**Calculated mean nearest-neighbour distance and surface energy for films with (11-20) faces that contain germanium**

We calculated the mean nearest-neighbour distance and surface energy of 12 films with (11-20) faces that contain germanium with PET-OMAD-S in UPET 0.3.1, and the table collects the results.

\begin{tabular}{lrrrr}
\hline
crystal & crystal structure & film & mean nearest-neighbour distance (Å) & surface energy (J/m²) \\
\hline
GeSnTe2(11-20) & C2/m & 4.3 Å & 2.80 & 0.258 \\
GeBiTe2(11-20) & R-3m & 4.1 Å & 2.78 & 0.311 \\
CaGe2(11-20) & CdI2 type & 10.1 Å & 2.69 & 0.734 \\
Ge2SnPb(11-20) & R3m & 8.9 Å & 2.69 & 0.675 \\
GeS(11-20) & R3m & 11.3 Å & 2.45 & 0.312 \\
NiRuGe4(11-20) & R-3m & 4.1 Å & 2.39 & 1.075 \\
GeSn3C2(11-20) & P3m1 & 5.6 Å & 2.16 & 0.813 \\
SiGe5C2(11-20) & P3m1 & 9.0 Å & 2.13 & 0.703 \\
SnGeSiC(11-20) & P3m1 & 3.7 Å & 2.00 & 0.919 \\
Si3Ge2Sn2C3(11-20) & R3m & 5.4 Å & 1.99 & 1.023 \\
SiGe4C3(11-20) & P3m1 & 5.0 Å & 1.89 & 1.080 \\
GeSiC2(11-20) & R3m & 9.5 Å & 1.71 & 2.070 \\
\hline
\end{tabular}

Comparing any two crystals, the one with the higher surface energy usually has the smaller mean nearest-neighbour distance. For NiRuGe4(11-20) and SiGe5C2(11-20), the surface energy is 1.075 J/m² and 0.703 J/m², and the mean nearest-neighbour distance is 2.39 Å and 2.13 Å. Here the crystal with the higher surface energy has the larger mean nearest-neighbour distance, against the tendency. The 5 crystals that contain silicon have a mean surface energy of 1.159 J/m², the others one of 0.597 J/m².